Outward shift of the neighbours, density of states near the Fermi level and maximum shift of a host atom for point defects in crystals that contain nitrogen

The table below lists 8 point defects in crystals that contain nitrogen with their outward shift of the neighbours, density of states near the Fermi level and maximum shift of a host atom. All values were calculated with r2SCAN in VASP.

| crystal | crystal structure | defect | mean outward shift of neighbours (Å) | DOS within 0.4 eV of the Fermi level (states/eV per atom) | max. shift of a host atom (Å) |
|---|---|---|---|---|---|
| TaBiSN2 | P-6m2 | Bi vacancy, cell of 29 atoms | 0.36 | 0.295 | 0.391 |
| Al3Ga3PN5 | P3m1 | P-on-N antisite (site 1 of 5), cell of 36 atoms | 0.32 | 0.036 | 0.501 |
| Zr3TiN4 | Pm-3m | Ti vacancy, cell of 31 atoms | 0.15 | 0.359 | 0.149 |
| HfN | NiAs type | Hf vacancy, cell of 35 atoms | 0.10 | 0.230 | 0.108 |
| Zr4N3 | R3m | N vacancy (site 1 of 3), cell of 27 atoms | 0.04 | 0.482 | 0.078 |
| W2MoN3 | R32 | Mo vacancy, cell of 23 atoms | 0.03 | 0.410 | 0.065 |
| ZrTiNbN3 | Imm2 | Nb-on-Zr antisite, cell of 30 atoms | 0.02 | 0.377 | 0.142 |
| Ta2WMoN4 | P3m1 | Ta-on-Mo antisite, cell of 32 atoms | -0.01 | 0.270 | 0.043 |

On the whole, a larger maximum shift of a host atom goes with a larger outward shift of the neighbours in this table. Expect some exceptions. Compare the Nb-on-Zr antisite in ZrTiNbN3 with the N vacancy in Zr4N3: the Nb-on-Zr antisite in ZrTiNbN3 has a larger maximum shift of a host atom (0.142 Å versus 0.078 Å), and still its outward shift of the neighbours of 0.02 Å is smaller than the 0.04 Å of the N vacancy in Zr4N3. Among these crystals, the Bi vacancy in TaBiSN2 has the largest outward shift of the neighbours (0.36 Å) and the Ta-on-Mo antisite in Ta2WMoN4 the smallest (-0.01 Å).